### Films with (11-20) faces compared by band gap and ionisation energy

Here we collect calculated band gap and ionisation energy for 9 films with (11-20) faces. The calculations used HSE06@PBE and were run in GPAW 26.7.0. The crystal structures had been relaxed with PBE before these calculations.

```
crystal          crystal structure                   film  band gap (eV)  ionisation energy (eV)
GaBAs2(11-20)                  R3m                 14.9 Å           0.77                   4.875
SrMg2Bi2(11-20)              P-3m1                  7.3 Å           0.98                   4.417
NaSbSeS(11-20)                 R3m                 10.2 Å           1.56                   5.024
CsKO(11-20)                      –  8 Å, K at the surface           1.71                   2.997
ZnCdO2(11-20)                 P3m1                  6.9 Å           2.22                   7.125
CdPbTeSe(11-20)                R3m                  8.7 Å           2.25                   5.491
Zn3Se2S(11-20)                P3m1                  4.0 Å           3.55                   6.688
ZnS(11-20)                  P6_3mc                  7.7 Å           3.69                   7.022
K2NaCl3(11-20)               P-3m1                  4.3 Å           5.79                   7.175
```

The band gap is largest for K2NaCl3(11-20) (5.79 eV) and smallest for GaBAs2(11-20) (0.77 eV). The ionisation energy and the band gap tend to go together in this table: a higher ionisation energy usually comes with a larger band gap. Compare GaBAs2(11-20) with CsKO(11-20). Although GaBAs2(11-20) has the higher ionisation energy (4.875 eV versus 2.997 eV), its band gap of 0.77 eV is smaller than the 1.71 eV of CsKO(11-20).